# Computed density and volume per atom of crystals that contain sulfur

We computed density and volume per atom with PBE+D3(BJ) in VASP 6.6.1 for 13 crystals that contain sulfur, and the table gives the results. Unlike the other columns, the mean atomic mass needs no calculation, since the formula fixes it.

```
crystal	mean atomic mass (u)	density (g/cm³)	volume per atom (Å³)
K2Ga2SeS3 (P3m1)	49	3.2	25.3
Al5AgS8 (F-43m)	36	3.3	18.2
AlIn7Te2Se3S3 (P3m1)	89	5.1	28.7
NbSn3Se4S4 (Pm)	74	5.1	24.1
TiTaTeS3 (P3m1)	75	6.2	20.1
MoSnSe3S (P3m1)	81	6.2	21.4
TaNbSeS3 (Pm)	75	6.4	19.5
VW3S8 (P-6m2)	72	6.9	17.2
ZrTaTe2S2 (P2/m)	99	7.0	23.5
ReMoSe2S2 (R3m)	84	7.6	18.3
Pt2Mo2TeSe4S3 (P3m1)	93	7.9	19.6
LuS (rock salt)	104	9.1	18.8
Re2W2Se5S3 (P3m1)	103	9.2	18.6
```

The density runs from 3.2 g/cm³ for K2Ga2SeS3 up to 9.2 g/cm³ for Re2W2Se5S3. If you compare crystals two at a time, the one with the higher mean atomic mass mostly also has the higher density. The tendency does not hold for AlIn7Te2Se3S3 compared with VW3S8. Although the mean atomic mass of AlIn7Te2Se3S3 is higher, at 89 u against 72 u, its density of 5.1 g/cm³ is lower than the 6.9 g/cm³ of VW3S8. Although the atoms of AlIn7Te2Se3S3 are heavier than those of VW3S8, AlIn7Te2Se3S3 is the less dense of the two. This comes down to volume per atom: 28.7 Å³ for AlIn7Te2Se3S3 against 17.2 Å³ for VW3S8.